# Table of elastic constant C12, elastic constant C11 and density for crystals that contain nitrogen

The data set covers 12 crystals that contain nitrogen. For each crystal it gives elastic constant C12, elastic constant C11 and density, calculated with MACE-MPA-0 using MACE 0.3.16.

```
crystal     structure  C12 (GPa)  C11 (GPa)  density (g/cm³)
Al8P7N            R3m      84.23      141.8            2.385
CdGeN2           R-3m      44.20       89.6            5.292
HfTi5N6         P-31m     145.09      488.5            6.775
CrW2MoN4        P-3m1     304.42      628.2           12.256
InBN2            P3m1     313.84       74.5            6.004
CaNbNO2          P4mm      59.21      206.0            4.286
Hf3Al2MoN2       P3m1      84.74      245.4            9.892
YSc2GaN4       I4/mmm      88.65      307.5            5.297
Al2Ga4As5N       P3m1      64.66      108.6            4.622
HfW3Mo2N6       P-3m1     284.07      588.2           13.458
ZrHf2VN4         P3m1     141.70      439.4           10.376
ZrW4N5           I4/m     387.24      294.2           13.552
```

- The density ranges from 2.385 g/cm³ for Al8P7N to 13.552 g/cm³ for ZrW4N5.
- The densities mostly follow the elastic constants C12. A crystal with a higher elastic constant C12 usually has a higher density.
- Compare Al8P7N with CdGeN2. The elastic constant C12 of Al8P7N, 84.23 GPa, is higher than the 44.20 GPa of CdGeN2. The density of Al8P7N, 2.385 g/cm³, is lower than the 5.292 g/cm³ of CdGeN2. This goes against the tendency.
- Al8P7N and Hf3Al2MoN2 are close in elastic constant C12 (84.23 GPa and 84.74 GPa). They are far apart in density (2.385 g/cm³ and 9.892 g/cm³).